Results for films that contain sodium: electron affinity, band gap and ionisation energy

The table lists the electron affinity, band gap and ionisation energy of 6 films that contain sodium, calculated with HSE03 in VASP 6.6.1. All crystal structures had been relaxed with PBE before these calculations.

\begin{tabular}{lrrrrr}
\hline
crystal & crystal structure & film & electron affinity (eV) & band gap (eV) & ionisation energy (eV) \\
\hline
Na3P(0001) & P6\_3/mmc & 13.3 Å & 2.0 & 0.86 & 2.9 \\
NaBiS2(100) & Fdd2 & 8.1 Å & 3.0 & 2.30 & 5.3 \\
NaMgAs(001) & P4/nmm & 7.2 Å & 1.8 & 1.48 & 3.2 \\
Na2BrCl(10-10) & R-3m & 10.8 Å & 2.3 & 3.77 & 6.1 \\
NaLi2Bi(0001) & – & 8 Å, Na at the surface & 1.8 & 0.35 & 2.1 \\
Na2Li4Te3(111) & – & 11 Å, Na at the surface & 1.2 & 2.00 & 3.2 \\
\hline
\end{tabular}

When the crystals were compared pairwise, the one with the higher ionisation energy usually also had the larger band gap. Among these crystals, the band gap reached its maximum of 3.77 eV for Na2BrCl(10-10) and its minimum of 0.35 eV for NaLi2Bi(0001).